**Computed mean nearest-neighbour distance, density and band gap for a set of crystals of space group I-42d**

The mean nearest-neighbour distance, density and band gap in this table belong to 10 crystals of space group I-42d and result from calculations with PBE in the unnamed plane-wave code. Unlike the other columns, the mean atomic mass comes from the chemical formula, not from a calculation.

```
crystal	mean nearest-neighbour distance (Å)	density (g/cm³)	band gap (eV)	mean atomic mass (u)
GaCuS2	2.3149	4.274	0.65	49
CdGeAs2	2.5314	5.294	0.00	84
MgSiN2	1.8500	3.087	3.49	20
SnS2	2.4344	3.271	1.90	61
GaCuSe2	2.4402	5.338	0.00	73
AlAgTe2	2.6978	5.153	1.04	98
GaCuTe2	2.6153	5.708	0.17	97
AlCuS2	2.2922	3.419	1.64	39
AgGaS2	2.3794	4.533	0.92	60
RbPH2O4	1.4829	2.754	5.38	23
```

The band gap and the density mostly move in opposite directions: where the band gap is larger, the density is usually lower. AlAgTe2 and GaCuS2 go against the tendency. The band gap of AlAgTe2 is larger (1.04 eV, compared with 0.65 eV), and still its density is higher: 5.153 g/cm³ compared with 4.274 g/cm³.